## Calculated values of Debye temperature and elastic constant C11 for crystals that contain barium

We calculated the Debye temperature and elastic constant C11 of 12 crystals that contain barium with MACE-MPA-0, running MACE 0.3.16, and the values are set out in the table below. Such calculations left open whether all these crystals could be made. Some of them had never existed except on paper.

```
crystal      structure  elastic Debye temperature (K)  C11 (GPa)
BaSr2Hf3O9      P4/mmm                            487        322
Ba3ZrSn2O9       P-3m1                            476        244
Ba4Sn5PbO15     P4/mmm                            454        245
BaSrTaSnO6      P4/mmm                            418        232
Ba2Zr3SnO9      P4/mmm                            413        285
Ba2HfPbO6        Fm-3m                            399        242
BaNb2SnO6       P4/mmm                            388        298
BaHfSO2         P4/mmm                            357        219
BaTiNi2Sb2         R3m                            273        122
BaCa3            Fm-3m                            152         16
BaSrBi5Sb       P4/mmm                            125         53
BaPb5           P6/mmm                            112         54
```

Crystals with a higher Debye temperature tended to have a higher elastic constant C11 as well. One exception was Ba3ZrSn2O9: its Debye temperature was higher than that of BaNb2SnO6 (476 K against 388 K), yet its elastic constant C11, 244 GPa, was lower than the 298 GPa of BaNb2SnO6. The mean elastic constant C11 was 261 GPa for the 8 crystals that contain oxygen and 61 GPa for the others.